For this exercise we took 9 crystals of two elements and calculated their density and mean nearest-neighbour distance with revTPSS, using VASP. The results are in the table. Note for beginners: the mean atomic mass was obtained from the chemical formula alone, not from the calculations.

```
crystal,structure,density (g/cm³),mean atomic mass (u),mean nearest-neighbour distance (Å)
Li3Sb,Fm-3m,3.5,35.6,2.808
HgSb,Pbca,9.2,161.2,2.772
TbO,rock salt,10.4,87.5,2.408
Li3Ag,Fm-3m,3.2,32.2,2.779
LaSi2,P4_132,5.0,65.0,2.617
BeSe,P4_2/mnm,4.0,44.0,2.218
Mn2Sn,P6_3/mmc,8.2,76.2,2.609
CrB4,Pnnm,4.4,19.0,1.790
AlRh,CsCl type,8.2,64.9,2.577
```

When we sorted the crystals by density, the mean atomic mass mostly rose along with it: where the density was higher, the mean atomic mass was usually higher too. Not all crystals followed this. Compared with Li3Sb, CrB4 had a higher density, 4.4 g/cm³ against 3.5 g/cm³, and still a lower mean atomic mass, 19.0 u against 35.6 u.

At first it may seem odd that Li3Sb was less dense than CrB4 while having heavier atoms. The explanation was the space each atom occupied, 17.05 Å³ for Li3Sb against 7.23 Å³ for CrB4. Density is mean atomic mass divided by volume per atom, and here the volume won. The density was highest for TbO at 10.4 g/cm³ and lowest for Li3Ag at 3.2 g/cm³.